The table below lists product of resistivity and mean free path, mean nearest-neighbour distance, formation energy and Drude plasma energy for 6 crystals that contain ruthenium, all calculated with PBEsol in VASP 6.6.1.

```
crystal          resistivity × mean free path (×10⁻¹⁶ Ω m²)  mean nearest-neighbour distance (Å)  formation energy (eV/atom)  Drude plasma energy (eV)
NiRuGe (P4/nmm)                                       10.58                                 2.40                       -0.14                       3.4
NiCuIrRu (P4mm)                                        8.43                                 2.53                        0.06                       5.2
AlCu2Ru (F-43m)                                       13.22                                 2.53                       -0.14                       4.8
Al5Ru (Pmmm)                                           9.71                                 2.61                       -0.24                       6.7
CuRuMo2 (P4mm)                                         9.81                                 2.61                        0.23                       4.1
PtRu (C2/m)                                            5.28                                 2.67                        0.09                       6.3
```

Sorting by product of resistivity and mean free path mostly sorts by Drude plasma energy in reverse: crystals with a larger product of resistivity and mean free path generally show a lower Drude plasma energy. The trend breaks for AlCu2Ru and NiRuGe. With 13.22 ×10⁻¹⁶ Ω m² against 10.58 ×10⁻¹⁶ Ω m², the product of resistivity and mean free path of AlCu2Ru is larger, while its Drude plasma energy of 4.8 eV is higher than the 3.4 eV of NiRuGe. For Al5Ru and CuRuMo2 the product of resistivity and mean free path is almost equal (9.71 ×10⁻¹⁶ Ω m² vs. 9.81 ×10⁻¹⁶ Ω m²), whereas the Drude plasma energy is clearly different (6.7 eV vs. 4.1 eV).